# Table of volume per atom and density: crystals that contain platinum

Calculated with PET-OMat-S in UPET, the volume per atom and density of 10 crystals that contain platinum are collected in the table below. Of the quantities shown, the mean atomic mass is the one set by the formula alone.

```json
[
  {"crystal": "HgPt2Te3 (P-3m1)", "mean atomic mass (u)": 162.26, "volume per atom (Å³)": 25.63, "density (g/cm³)": 10.5},
  {"crystal": "Y2PdPtBi2 (R3m)", "mean atomic mass (u)": 149.55, "volume per atom (Å³)": 25.54, "density (g/cm³)": 9.7},
  {"crystal": "PtRu2W (Amm2)", "mean atomic mass (u)": 145.26, "volume per atom (Å³)": 14.80, "density (g/cm³)": 16.3},
  {"crystal": "InCuPt2 (P4/mmm)", "mean atomic mass (u)": 142.13, "volume per atom (Å³)": 15.83, "density (g/cm³)": 14.9},
  {"crystal": "ZrPtSn (half-Heusler)", "mean atomic mass (u)": 135.00, "volume per atom (Å³)": 21.95, "density (g/cm³)": 10.2},
  {"crystal": "Co2NiPt3 (C2/m)", "mean atomic mass (u)": 126.97, "volume per atom (Å³)": 13.55, "density (g/cm³)": 15.6},
  {"crystal": "Co2NiPt3 (Cmmm)", "mean atomic mass (u)": 126.97, "volume per atom (Å³)": 13.41, "density (g/cm³)": 15.7},
  {"crystal": "TiNbAl2Pt4 (P4/mmm)", "mean atomic mass (u)": 121.88, "volume per atom (Å³)": 15.55, "density (g/cm³)": 13.0},
  {"crystal": "FeCo2Pt (Pmm2)", "mean atomic mass (u)": 92.20, "volume per atom (Å³)": 12.44, "density (g/cm³)": 12.3},
  {"crystal": "Ni3PdPt4Si8 (Pm)", "mean atomic mass (u)": 80.47, "volume per atom (Å³)": 14.14, "density (g/cm³)": 9.5}
]
```

The volume per atom and the mean atomic mass mostly rise together across the table. Compare ZrPtSn with PtRu2W: the volume per atom is 21.95 Å³ against 14.80 Å³, while the mean atomic mass is 135.00 u against 145.26 u, so ZrPtSn has the lower mean atomic mass despite the larger volume per atom. Another case runs against the trend. Ni3PdPt4Si8 has a larger volume per atom than Co2NiPt3 (Cmmm), 14.14 Å³ against 13.41 Å³, but its mean atomic mass of 80.47 u is lower than the 126.97 u of Co2NiPt3 (Cmmm). Whether every one of these crystals can be made is not settled by such calculations. Some are known only on paper.